### Results for crystals of the WC type: Fermi velocity, mean nearest-neighbour distance and lattice parameter c

For 10 crystals of the WC type, the table gives the Fermi velocity, mean nearest-neighbour distance and lattice parameter c as calculated with OFR2 in VASP 6.6.1.

| crystal | mean Fermi velocity (×10⁵ m/s) | mean nearest-neighbour distance (Å) | c (Å) |
|---|---|---|---|
| WN | 7.08 | 2.1925 | 2.89 |
| MoN | 6.24 | 2.1767 | 2.84 |
| IrRu | 5.49 | 2.6649 | 4.31 |
| InN | 3.76 | 2.3638 | 2.92 |
| LuTe | 3.70 | 3.0183 | 3.94 |
| TaC | 3.65 | 2.2667 | 2.87 |
| PtRu | 3.64 | 2.7008 | 4.37 |
| TiN | 2.90 | 2.1427 | 2.70 |
| ZrTe | 2.70 | 2.9049 | 3.85 |
| TiTe | 1.99 | 2.7740 | 3.62 |

Of the crystals in the table, LuTe has the largest mean nearest-neighbour distance, 3.0183 Å, and TiN the smallest mean nearest-neighbour distance, 2.1427 Å. On the whole, a larger lattice parameter c goes with a larger mean nearest-neighbour distance. The tendency does not hold for IrRu and ZrTe. Although IrRu has a larger lattice parameter c (4.31 Å, compared with 3.85 Å), its mean nearest-neighbour distance is smaller: 2.6649 Å against 2.9049 Å.